Calculated here with SevenNet-0 in SevenNet 0.13.0: outward shift of the neighbours, maximum shift of a host atom and defect formation energy of 12 oxygen vacancies, one row per crystal.

| crystal | crystal structure | defect | mean outward shift of neighbours (Å) | max. shift of a host atom (Å) | defect formation energy (eV) |
|---|---|---|---|---|---|
| YTaO4 | P2/c | O vacancy (3-fold site), cell of 23 atoms | 0.0 | 0.14 | 6.944 |
| Y2TaNbO8 | C2 | O vacancy (site 3 of 4), cell of 23 atoms | 0.6 | 0.58 | 6.497 |
| ScZn3AlO6 | R3m | O vacancy (site 6 of 6), cell of 32 atoms | -0.1 | 0.52 | 6.165 |
| Mg2CdO3 | I-4m2 | O vacancy (next to 4 Mg), cell of 29 atoms | 0.3 | 0.33 | 5.769 |
| TaNbAl2O8 | Cm | O vacancy (site 4 of 8), cell of 35 atoms | 0.2 | 0.22 | 5.698 |
| LaYO3 | P3m1 | O vacancy (site 8 of 9), cell of 44 atoms | 0.2 | 0.38 | 5.487 |
| Mg2ZnO3 | P2_1/m | O vacancy (next to 3 Mg and 3 Zn), cell of 23 atoms | 0.0 | 0.51 | 5.474 |
| TiSi3O8 | C2/m | O vacancy (site 3 of 3), cell of 35 atoms | 0.2 | 0.54 | 5.240 |
| Al3InO6 | R3 | O vacancy (4-fold site), cell of 39 atoms | 0.0 | 0.55 | 4.869 |
| GeSn3O8 | Pmmm | O vacancy (site 4 of 4), cell of 23 atoms | 0.0 | 0.23 | 4.420 |
| ZnSnO3 | R32 | O vacancy (site 2 of 2), cell of 39 atoms | 0.0 | 0.27 | 3.604 |
| TiIrO4 | Cmmm | O vacancy (next to 1 Ir and 2 Ti), cell of 23 atoms | 0.1 | 0.57 | 3.080 |

Knowing the outward shift of the neighbours of a crystal here says little about its maximum shift of a host atom. Of all entries, the O vacancy in Y2TaNbO8 comes out with the largest maximum shift of a host atom (0.58 Å) and the O vacancy in YTaO4 with the smallest maximum shift of a host atom (0.14 Å). All defects are taken as neutral. Energies refer to atoms exchanged with the pure elements.